# Crystals that contain bismuth: calculated net spin moments per atom

Listed here are 12 crystals that contain bismuth together with their net spin moments per atom, as calculated in VASP 6.6.1 at the r2SCAN level. Before these calculations, the structures had been relaxed using PBE+U. The mean atomic mass column is derived from the formula, not from the calculations.

```
crystal       structure  net moment per atom (μB)  mean atomic mass (u)
VMn2BiO6           Cmcm                       0.0                  46.6
Na4VBiO6           C2/c                       0.0                  37.3
CrNi2BiO6          Ama2                       0.0                  47.4
Ni2AgBiO4          C2/m                       0.1                  62.3
Al7FeBi4O18          P2                       0.2                  45.6
CrMoBiO6         P4_2nm                       0.3                  50.3
Fe2Pb4Bi2O13       Imm2                       0.4                  74.6
Ni3BiF12          Im-3m                       0.4                  38.3
VFeBi2O6           C2/c                       0.5                  62.1
Ca3Mn4BiO12          Pm                       0.7                  37.0
Mn2Bi3O7         Cmc2_1                       0.8                  70.7
Mn6CrBiO12           Cm                       1.4                  39.1
```

Although the mean atomic mass is nearly equal for Na4VBiO6 and Ca3Mn4BiO12 (37.3 u against 37.0 u), their net spin moment per atom differs markedly: 0.0 μB against 0.7 μB. Knowing the mean atomic mass of a crystal in this set gives little indication of its net spin moment per atom. Splitting the table, the 4 crystals that contain manganese give a mean net spin moment per atom of 0.7 μB, while the others give 0.2 μB.